Density and volume per atom of crystals of space group P4/nmm that contain sulfur

For 6 crystals of space group P4/nmm that contain sulfur, the density and volume per atom were calculated with optB88-vdW in CP2K and are given in the table. Values of the mean atomic mass derive from the formula rather than from the calculations.

| crystal | density (g/cm³) | volume per atom (Å³) | mean atomic mass (u) |
|---|---|---|---|
| PtSO | 10.21 | 13.2 | 81.05 |
| HfSiS | 7.89 | 16.7 | 79.55 |
| SrBiS2F | 5.40 | 23.4 | 75.94 |
| WS3 | 3.96 | 29.4 | 70.00 |
| ZrSiS | 4.87 | 17.2 | 50.46 |
| MoSO | 5.63 | 14.2 | 48.00 |

The highest density in the table is found for PtSO (10.21 g/cm³), the lowest for WS3 (3.96 g/cm³). Where the density is higher, the volume per atom is usually smaller. An exception is HfSiS: its density is higher than that of MoSO (7.89 g/cm³ against 5.63 g/cm³), yet its volume per atom is larger (16.7 Å³ against 14.2 Å³). The higher density of HfSiS despite its larger volume per atom follows from the mean atomic mass, which is 79.55 u for HfSiS and only 48.00 u for MoSO. The heavier atoms more than make up for the extra volume.